This table contains 10 crystals of space group Cmmm. Their Fermi velocity and density of states near the Fermi level were computed in GPAW with r2SCAN. The structures used here had been relaxed beforehand with PBE. The mean atomic mass is included for reference and follows from the formula rather than from the calculations.

```
crystal  mean atomic mass (u)  mean Fermi velocity (×10⁵ m/s)  DOS within 0.2 eV of the Fermi level (states/eV per atom)
TaAl                   103.97                             6.0                                                      0.350
S                       32.06                            15.2                                                      0.438
TiNbGe2                 71.51                             4.3                                                      0.498
TiSi                    37.98                             4.7                                                      0.548
NbMo                    94.43                             7.7                                                      0.617
Hf2AlGa                113.42                             4.9                                                      0.651
NbW                    138.37                             7.1                                                      0.664
TaMo                   138.45                             6.5                                                      0.717
TaW                    182.39                             6.3                                                      0.759
VW                     117.39                             4.9                                                      0.905
```

Of all entries, VW has the highest density of states near the Fermi level, at 0.905 states/eV per atom, while TaAl has the lowest, at 0.350 states/eV per atom. A tendency is seen for the mean atomic mass to rise with the density of states near the Fermi level: a higher density of states near the Fermi level mostly goes with a higher mean atomic mass. An exception is found in TiSi and TaAl: the density of states near the Fermi level of TiSi is higher (0.548 states/eV per atom against 0.350 states/eV per atom), yet its mean atomic mass is lower (37.98 u against 103.97 u). VW and TaMo also depart from the tendency. Although a higher density of states near the Fermi level is obtained for VW (0.905 states/eV per atom, compared with 0.717 states/eV per atom for TaMo), its mean atomic mass of 117.39 u is lower than the 138.45 u found for TaMo.